Below are heat capacity at 300 K, shear modulus and volume per atom of 18 crystals that contain bismuth. All values were calculated with PET-OMAD-S in UPET 0.3.1.

| crystal | structure | isobaric heat capacity at 300 K (J/(K·mol of atoms)) | shear modulus (GPa) | volume per atom (Å³) |
|---|---|---|---|---|
| SrBi3 | Cu3Au type | 26 | 18.44 | 30.9 |
| KCdBi | P4/nmm | 26 | 11.51 | 32.8 |
| TlBiTe2 | R-3m | 25 | 17.59 | 33.6 |
| Mg4Ag4Bi3Sb | P-43m | 25 | 14.48 | 23.9 |
| Sr2Bi | I4/mmm | 25 | 19.92 | 37.8 |
| InNiBi | half-Heusler | 25 | 30.56 | 21.3 |
| MgPdBi | half-Heusler | 25 | 24.53 | 22.0 |
| Y2BiAs | P4/mmm | 25 | 39.14 | 27.1 |
| Mg6BiSb3 | Cm | 25 | 18.01 | 26.1 |
| Mg3Bi2 | P-3m1 | 24 | 16.24 | 27.6 |
| BaMg2BiAs | C2/m | 24 | 26.59 | 29.8 |
| Sc2BiSb | P4/mmm | 24 | 36.22 | 25.3 |
| Sc4BiSb3 | Pm-3m | 24 | 36.05 | 24.8 |
| Sr2CaBiN | P4/mmm | 24 | 39.71 | 26.0 |
| MgNiBi | half-Heusler | 24 | 40.69 | 19.7 |
| ZrCoBi | half-Heusler | 24 | 66.01 | 19.3 |
| NbFeBi | half-Heusler | 24 | 58.40 | 18.1 |
| LuBi2ClO4 | P4/mmm | 22 | 46.28 | 16.3 |

Shear modulus spans from 11.51 GPa for KCdBi to 66.01 GPa for ZrCoBi. On the whole, shear modulus runs against volume per atom: the larger the volume per atom, the lower the shear modulus, with exceptions. One exception: the volume per atom of BaMg2BiAs is larger than that of Mg4Ag4Bi3Sb, 29.8 Å³ against 23.9 Å³, yet its shear modulus, 26.59 GPa, is higher than 14.48 GPa. Calculations like these say nothing on whether all the crystals can be made. Some of them exist only on paper.